Here are band gap and surface energy of 15 films that contain tellurium. Every number comes from a PBE calculation in CP2K.

```
crystal,crystal structure,film,band gap (eV),surface energy (J/m²)
Pt2TeSe2S(010),Cm,7.6 Å,0.0,0.860
SrTe(110),rock salt,18.7 Å,1.5,0.633
CoTe2(001),Pnnm,3.9 Å,0.0,0.475
Nb3Te4(0001),P6_3/m,3.6 Å,0.0,0.411
Ba4In2Te2S5(100),P4/mbm,12.7 Å,2.1,0.376
Zn2CrTe3(010),Imm2,19.8 Å,0.0,0.226
ZnCdTe2(11-20),R3m,6.8 Å,1.6,0.217
Cd2HgTe2Se(100),I-4m2,9.2 Å,0.9,0.176
BiSbTe3(100),Immm,4.6 Å,0.0,0.163
ZnCd4Te5(100),Imm2,4.6 Å,2.2,0.159
SnPbTeS(11-20),R3m,4.4 Å,1.3,0.147
SnTe(001),rock salt,19.2 Å,0.5,0.140
InTe(001),rock salt,6.3 Å,0.0,0.125
CdSnTe3(11-20),R3m,8.9 Å,0.7,0.028
YCuTeO(11-20),P3m1,8.0 Å,1.7,-0.144
```

Band gap and surface energy show no clear relation in this table.